### Table of mean nearest-neighbour distance and minimum direct gap for a set of crystals that contain nitrogen

The table below lists the mean nearest-neighbour distance and minimum direct gap of 16 crystals that contain nitrogen, as calculated with PBEsol in VASP 6.6.1. The column for mean atomic mass requires no calculation, since it is determined by the formula.

| crystal | structure | mean atomic mass (u) | mean nearest-neighbour distance (Å) | minimum direct gap (eV) |
|---|---|---|---|---|
| AlGa3InN5 | Cm | 42.10 | 2.0459 | 1.415 |
| NaN3 | C2/m | 16.25 | 1.5061 | 4.327 |
| SnNF | half-Heusler | 50.57 | 2.2637 | 0.338 |
| LaBN2 | P-1 | 44.43 | 1.7062 | 2.235 |
| Cd4Si2GeSnN8 | P1 | 50.58 | 1.9112 | 1.135 |
| TiSi2GeN4O2 | P1 | 26.47 | 1.7170 | 2.803 |
| Y6ScInN8 | R-3m | 50.33 | 2.3830 | 0.772 |
| YSc2Ga2N5 | Immm | 38.83 | 2.1732 | 0.938 |
| AlSbN2 | Pmc2_1 | 44.19 | 1.9114 | 0.981 |
| YAl4Ga3N8 | Cm | 32.38 | 1.9203 | 2.638 |
| Y4ZnN4O | P-43m | 49.30 | 2.0454 | 0.444 |
| Ca3LiMgB3N6 | R-3m | 19.14 | 1.7191 | 2.663 |
| Hf3SiGe2N8 | Pm | 58.63 | 1.8692 | 2.051 |
| Al5Ga3N8 | Cm | 28.51 | 1.9001 | 3.211 |
| AlGa2B3N6 | Cm | 23.57 | 1.6451 | 3.679 |
| Al2InP2N | Imm2 | 40.79 | 2.0972 | 0.844 |

Among all entries, the mean nearest-neighbour distance is largest for Y6ScInN8, with 2.3830 Å, and smallest for NaN3, with 1.5061 Å. On the whole, mean nearest-neighbour distance and minimum direct gap move in opposite directions across the table, although individual crystals depart from this. This does not hold for Al5Ga3N8 and LaBN2. The mean nearest-neighbour distance is 1.9001 Å for Al5Ga3N8 and 1.7062 Å for LaBN2, while the minimum direct gap is 3.211 eV and 2.235 eV, so the minimum direct gap of Al5Ga3N8 is larger. Another exception concerns YSc2Ga2N5 and Y4ZnN4O. With a mean nearest-neighbour distance of 2.1732 Å, YSc2Ga2N5 exceeds Y4ZnN4O (2.0454 Å) in this respect, but its minimum direct gap (0.938 eV) is larger than that of Y4ZnN4O (0.444 eV). An almost identical mean nearest-neighbour distance, 1.9114 Å for AlSbN2 and 1.9203 Å for YAl4Ga3N8, does not lead to a similar minimum direct gap. The values are 0.981 eV and 2.638 eV.